Computed values for crystals of space group P6_3mc: density and volume per atom

For 10 crystals of space group P6_3mc I ran PBEsol calculations in VASP 6.6.1. The table shows the resulting density and volume per atom. The average atomic mass is fixed by the formula, so it doesn't depend on the calculations.

| crystal | density (g/cm³) | mean atomic mass (u) | volume per atom (Å³) |
|---|---|---|---|
| CaGe2 | 4.46 | 61.8 | 23.0 |
| ZrSiC2 | 4.51 | 35.8 | 13.2 |
| VGaC2 | 5.11 | 36.2 | 11.8 |
| Cd2TeS | 5.45 | 96.1 | 29.3 |
| MgCd4O5 | 5.95 | 55.4 | 15.4 |
| NbSn | 6.98 | 105.8 | 25.2 |
| HgTe | 7.87 | 164.1 | 34.6 |
| ScTaSbP | 8.16 | 94.7 | 19.3 |
| BeAuSb | 9.26 | 109.2 | 19.6 |
| LaAuPb | 11.44 | 181.0 | 26.3 |

LaAuPb has the highest density in the table at 11.44 g/cm³, and CaGe2 has the lowest density at 4.46 g/cm³. Crystals with a higher density mostly have a higher mean atomic mass as well, though not in every case.

I'd point to VGaC2 and CaGe2 as one exception. The density is 5.11 g/cm³ for VGaC2 and 4.46 g/cm³ for CaGe2, while the mean atomic mass is 36.2 u for VGaC2 and 61.8 u for CaGe2, so the mean atomic mass of VGaC2 is lower despite its higher density. The heavier atoms would make CaGe2 denser than VGaC2, but the extra room reverses that: 23.0 Å³ per atom for CaGe2, against 11.8 Å³ for VGaC2.